# Distance to the site's neighbours, change in volume per atom and maximum gap near the Fermi level of point defects in crystals that contain indium

For 9 point defects in crystals that contain indium I computed distance to the site's neighbours, change in volume per atom and maximum gap near the Fermi level at the HSE06 level in the unnamed code. The table gives the values.

<table>
<tr><th>crystal</th><th>crystal structure</th><th>defect</th><th>mean distance to neighbours (Å)</th><th>change in volume (%)</th><th>max. gap near the Fermi level (eV)</th></tr>
<tr><td>In2Ge2O7</td><td>C2/m</td><td>16.7% Si</td><td>1.64</td><td>−1.5</td><td>4.0</td></tr>
<tr><td>In2Si2O7</td><td>C2/m</td><td>Sb-doped, cell of 55 atoms</td><td>2.28</td><td>0.8</td><td>3.3</td></tr>
<tr><td>NbInO4</td><td>P2/c</td><td>P-doped, cell of 24 atoms</td><td>2.40</td><td>9.2</td><td>2.0</td></tr>
<tr><td>In2S3</td><td>R-3c</td><td>Al-doped, cell of 30 atoms</td><td>2.46</td><td>−2.0</td><td>1.6</td></tr>
<tr><td>Al6InSb7</td><td>R3m</td><td>3.57% Si</td><td>2.48</td><td>−0.9</td><td>1.5</td></tr>
<tr><td>CuInS2</td><td>I-42d</td><td>10% Cd</td><td>2.54</td><td>2.6</td><td>1.1</td></tr>
<tr><td>InCuTe2</td><td>I-42d</td><td>Ga-doped, cell of 32 atoms</td><td>2.67</td><td>−1.2</td><td>1.1</td></tr>
<tr><td>InCuSe2</td><td>I-42d</td><td>Sc-doped, cell of 32 atoms</td><td>2.58</td><td>−0.1</td><td>1.1</td></tr>
<tr><td>In3CuP2Te2</td><td>P-4m2</td><td>Ge-doped, cell of 32 atoms</td><td>2.59</td><td>0.7</td><td>0.7</td></tr>
</table>

The largest distance to the site's neighbours in the table belongs to Ga-doped InCuTe2 (2.67 Å), the smallest to In2Ge2O7 with 16.7% Si (1.64 Å). As a rule, the maximum gap near the Fermi level is smaller where the distance to the site's neighbours is larger, though not in every case.

Ga-doped InCuTe2 and Ge-doped In3CuP2Te2 are an exception. Ga-doped InCuTe2 has the larger distance to the site's neighbours (2.67 Å against 2.59 Å). Yet its maximum gap near the Fermi level is larger, at 1.1 eV against 0.7 eV. Among the entries, 3 crystals contain oxygen. Their mean distance to the site's neighbours comes to 2.11 Å, while the remaining crystals give 2.55 Å.